# Crystals of three elements: computed energy of the first bright exciton and refractive index at 589 nm with excitons

The table below covers 14 crystals of three elements. Its columns give the energy of the first bright exciton and refractive index at 589 nm with excitons. None of these values was measured. They come from HSE06+BSE calculations in VASP. The crystal structures were relaxed beforehand with a different method, HSE06+D3.

| crystal | first bright exciton (eV) | refractive index at 589 nm, with excitons |
|---|---|---|
| CdH6C2 (P2_1/c) | 4.140 | 2.0 |
| GeH3F (P2_1/c) | 5.401 | 1.7 |
| AgCN (P6mm) | 3.453 | 2.1 |
| AsNF2 (Cmc2_1) | 4.229 | 1.8 |
| ZrMo2O8 (P-3m1) | 3.684 | 2.1 |
| CuCN (P6mm) | 2.772 | 2.5 |
| HgH6C2 (P2_1/c) | 4.499 | 1.9 |
| AsOF (Cc) | 4.418 | 1.9 |
| ZrW2O8 (P-3m1) | 4.080 | 2.0 |
| SiH3F (P2_1/c) | 5.282 | 1.6 |
| PNF2 (Cmc2_1) | 5.386 | 1.6 |
| AgC2N3 (Cmcm) | 3.867 | 2.0 |
| CuC2N3 (Cmcm) | 3.316 | 2.3 |
| H3CF (P2_1/c) | 7.310 | 1.5 |

The energy of the first bright exciton and the refractive index at 589 nm with excitons mostly move in opposite directions here. Where the energy of the first bright exciton is higher, the refractive index at 589 nm with excitons is usually lower. Compare GeH3F with SiH3F. The energy of the first bright exciton is 5.401 eV for GeH3F and 5.282 eV for SiH3F. By the tendency, you would expect the opposite of what we find: the refractive index at 589 nm with excitons of GeH3F is higher, 1.7 against 1.6. The highest energy of the first bright exciton belongs to H3CF (7.310 eV). The lowest energy of the first bright exciton belongs to CuCN (2.772 eV).